### Table of calculated bulk moduli for crystals of space group Fm-3m

For 13 crystals of space group Fm-3m, the bulk moduli given in the table were obtained from PBEsol calculations performed with the unnamed plane-wave code. The mean atomic mass requires no calculation, as it is fixed by the chemical formula.

```
crystal   bulk modulus (GPa)  mean atomic mass (u)
Hf                       108                178.49
PtSn2                    106                144.17
AlN                      263                 20.49
Rb2SnBr6                  13                 85.45
Nd                        20                144.24
AuIn2                     68                142.20
SnSb                      59                120.23
InAs                      71                 94.87
CdS                       84                 72.23
K3GaF6                    41                 30.10
AgI                       47                117.39
CrC                      254                 32.00
Y                         42                 88.91
```

Within this table, the mean atomic mass and the bulk modulus show no clear relation to each other. The bulk modulus ranges from 13 GPa for Rb2SnBr6 to 263 GPa for AlN.